**Gap between filled and empty levels and maximum atomic spin moment of point defects in crystals that contain oxygen**

Here we look at 8 point defects in crystals that contain oxygen. Their gap between filled and empty levels and maximum atomic spin moment were calculated in VASP with DSH, and the table below shows the results. Before these calculations, all structures were relaxed with a different method, r2SCAN.

```
crystal   crystal structure                      defect  gap between filled and empty levels (eV)  max. spin moment of an atom (μB)
YGaO3                P6_3cm  Cd-doped, cell of 30 atoms                                     2.211                              0.28
AlAgSiO4                I-4  Sn-doped, cell of 35 atoms                                     1.841                              0.28
SrO               rock salt  As-doped, cell of 32 atoms                                     0.000                              0.40
LiNbO3                  R-3  Hg-doped, cell of 40 atoms                                     1.544                              0.41
LiO                P6_3/mmc  Be-doped, cell of 32 atoms                                     5.416                              0.47
ZnO                wurtzite  Rh-doped, cell of 36 atoms                                     2.503                              2.35
SiO2               P4_12_12                    12.5% Fe                                     3.932                              4.22
BiFeO3                  R3c  Mn-doped, cell of 30 atoms                                     0.000                              4.36
```

A plot of the maximum atomic spin moment against the gap between filled and empty levels would show the points scattered without a clear trend.